**Crystals of space group P4/mmm: calculated longitudinal speed of sound, transverse speed of sound and Poisson's ratio**

The following table gives calculated values of longitudinal speed of sound, transverse speed of sound and Poisson's ratio for 8 crystals of space group P4/mmm. The calculations were carried out in VASP 6.6.1 at the GAM level. No calculation was needed for the mean atomic mass, which is obtained directly from the chemical formula.

| crystal | longitudinal speed of sound (km/s) | mean atomic mass (u) | transverse speed of sound (km/s) | Poisson's ratio |
|---|---|---|---|---|
| HfIr | 4.097 | 185.4 | 2.1 | 0.331 |
| NiPt2Sn | 4.345 | 141.9 | 2.4 | 0.275 |
| CrIr | 5.931 | 122.1 | 3.6 | 0.220 |
| VIr | 5.531 | 121.6 | 3.1 | 0.267 |
| TaAl3Ni2 | 6.066 | 63.2 | 3.5 | 0.252 |
| SrCa2SbN | 5.023 | 60.7 | 3.2 | 0.165 |
| SrCa2AsN | 5.441 | 51.3 | 3.4 | 0.166 |
| NbAl3Ni2 | 6.848 | 48.5 | 4.0 | 0.251 |

Crystals with a higher Poisson's ratio tend to have a higher mean atomic mass as well, although the trend is not strict. Not all crystals follow the trend, as TaAl3Ni2 and CrIr show. The Poisson's ratio is higher for TaAl3Ni2 (0.252 versus 0.220), but the mean atomic mass of TaAl3Ni2, 63.2 u, is lower than that of CrIr, 122.1 u. For the 3 crystals that contain iridium, the mean Poisson's ratio is 0.273, and for all other crystals in the table it is 0.222.